The numbers in this table are calculated, not measured: effective electron mass and lattice parameter a for 6 crystals of space group I4/m that contain oxygen, from r2SCAN+D3(BJ) runs in the unnamed plane-wave code. These results don't settle whether each crystal can be made. Some of them exist only on paper.

| crystal | electron mass (mₑ) | a (Å) |
|---|---|---|
| Sc2ZnSiO6 | 1.35 | 5.1689 |
| ZnIn2SiO6 | 0.27 | 5.3525 |
| ZnGa2SiO6 | 0.31 | 5.5555 |
| ZnAl2SiO6 | 0.35 | 5.5724 |
| Ca2TaSbO6 | 0.57 | 5.7006 |
| Sr2CaMoO6 | 1.04 | 5.7164 |

The lattice parameter a runs from 5.1689 Å for Sc2ZnSiO6 up to 5.7164 Å for Sr2CaMoO6. There is no obvious pattern linking effective electron mass to lattice parameter a among these crystals. The lattice parameter a of Ca2TaSbO6 (5.7006 Å) is almost that of Sr2CaMoO6 (5.7164 Å), while the effective electron mass is 0.57 mₑ for Ca2TaSbO6 and 1.04 mₑ for Sr2CaMoO6. In the series ZnAl2SiO6 5.5724 Å, ZnGa2SiO6 5.5555 Å, ZnIn2SiO6 5.3525 Å, one element moves down its group and the lattice parameter a decreases at every step.